Crystals that contain hafnium: computed band gap and maximum zone-centre phonon frequency without LO shift

We calculated band gap and maximum zone-centre phonon frequency without LO shift for 13 crystals that contain hafnium with PBEsol in VASP, and the results are collected in the table below.

\begin{tabular}{lrrr}
\hline
crystal & structure & band gap (eV) & max. phonon at Γ, no LO shift (cm⁻¹) \\
\hline
HfTiO4 & Pmc2\_1 & 2.8 & 979.8 \\
HfTi3O8 & Cmmm & 2.0 & 798.5 \\
Sr3HfTi2O9 & P4/mmm & 1.8 & 792.8 \\
Ba2HfPbO6 & Fm-3m & 2.3 & 760.6 \\
Mg4HfSnO8 & P2/m & 3.5 & 714.6 \\
Hf2GeO6 & Immm & 0.8 & 675.9 \\
ZrHf2C3 & I4/mmm & 0.0 & 617.5 \\
Hf2SiSn & P2\_1/m & 0.0 & 398.2 \\
Hf2Si & I4/mcm & 0.0 & 355.2 \\
HfV2 & cubic Laves & 0.0 & 272.1 \\
HfCl2 & fluorite & 0.0 & 264.5 \\
HfTaGe2 & P4/mmm & 0.0 & 260.6 \\
HfInAu & half-Heusler & 0.4 & 163.2 \\
\hline
\end{tabular}

Sorting by band gap mostly sorts by maximum zone-centre phonon frequency without LO shift as well: crystals with a larger band gap generally show a higher maximum zone-centre phonon frequency without LO shift. HfInAu and ZrHf2C3 are a case where it does not hold. HfInAu has 0.4 eV for band gap and ZrHf2C3 has 0.0 eV, yet the maximum zone-centre phonon frequency without LO shift of HfInAu is lower, at 163.2 cm⁻¹ against 617.5 cm⁻¹.

For maximum zone-centre phonon frequency without LO shift, the range runs from 163.2 cm⁻¹ for HfInAu up to 979.8 cm⁻¹ for HfTiO4. If we split the table, the 6 crystals that contain oxygen come to 787.0 cm⁻¹ on average for maximum zone-centre phonon frequency without LO shift, and the remaining ones to 333.0 cm⁻¹.

Band gaps from PBEsol usually come out smaller than measured ones. Keep in mind that these calculations cannot show whether all of these crystals can be made. Some of them exist only on paper.